## Tin-doped crystals and their calculated distance to the site's neighbours and substitution energy

The distance to the site's neighbours and substitution energy of 10 tin-doped crystals were calculated with PBEsol, using the unnamed code, and are collected in the table.

```
crystal       crystal structure                             defect  mean distance to neighbours (Å)  substitution energy (eV)
LaAlO3                     R-3c         Sn-doped, cell of 40 atoms                             2.01                     7.197
La2TiBiO6                    R3         Sn-doped, cell of 40 atoms                             2.04                     4.577
Cu2SiS3                      Cc         Sn-doped, cell of 36 atoms                             2.44                     0.938
GaInP2                    P-4m2         Sn-doped, cell of 32 atoms                             2.54                     1.451
AlAgS2                     P3m1         Sn-doped, cell of 36 atoms                             2.63                     2.337
BaSi2                    P4_332         Sn-doped, cell of 48 atoms                             2.63                     0.104
AlGa2SbAs2                 P3m1         Sn-doped, cell of 24 atoms                             2.72                     1.100
CdS                    wurtzite         Sn-doped, cell of 48 atoms                             2.73                     1.175
HgTe                zinc blende         Sn-doped, cell of 32 atoms                             3.01                     0.654
In2Bi2Sb2Te9                  –  Sn-doped, sheet, cell of 30 atoms                             3.05                     0.101
```

A higher substitution energy generally goes with a smaller distance to the site's neighbours in this set. Sn-doped AlAgS2 and Sn-doped Cu2SiS3 depart from this tendency. Sn-doped AlAgS2 has the higher substitution energy (2.337 eV against 0.938 eV), yet its distance to the site's neighbours (2.63 Å) is larger than that of Sn-doped Cu2SiS3 (2.44 Å). A similar departure occurs for Sn-doped CdS and Sn-doped BaSi2. Although Sn-doped CdS has the higher substitution energy (1.175 eV, compared with 0.104 eV for Sn-doped BaSi2), the distance to the site's neighbours of Sn-doped CdS is larger, at 2.73 Å against 2.63 Å. The distance to the site's neighbours ranges from 2.01 Å for Sn-doped LaAlO3 to 3.05 Å for Sn-doped In2Bi2Sb2Te9.